## Calculated effective hole mass and band gap for crystals that contain yttrium

The table lists the effective hole mass and band gap of 10 crystals that contain yttrium, calculated with LAK in VASP. All structures had been relaxed beforehand with PBE.

| crystal | structure | hole mass (mₑ) | band gap (eV) |
|---|---|---|---|
| Y2Sc3N5 | I4/mmm | 0.4 | 0.62 |
| YScN2 | I4_1/amd | 0.4 | 0.68 |
| Y2Sc4AlN7 | R3m | 0.4 | 0.66 |
| YScAl2N4 | Pmm2 | 0.4 | 1.47 |
| Y2Sc2InN5 | R3m | 0.5 | 1.21 |
| YGaN2 | I4_1/amd | 0.6 | 2.31 |
| Y2AlGa3In2N8 | Pm | 0.9 | 1.55 |
| LaLu2YO6 | R32 | 0.9 | 4.78 |
| LaLuY2O6 | P3m1 | 1.4 | 4.55 |
| Y4AlGa3N8 | Pm | 1.9 | 1.55 |

Compared pair by pair, the crystal whose band gap is larger usually has the larger effective hole mass too. LaLu2YO6 and Y4AlGa3N8 go against this tendency. LaLu2YO6 has the larger band gap (4.78 eV against 1.55 eV), yet its effective hole mass is smaller: 0.9 mₑ against 1.9 mₑ. Averaged over the 5 crystals that contain scandium, the band gap is 0.93 eV. For the rest it is 2.95 eV.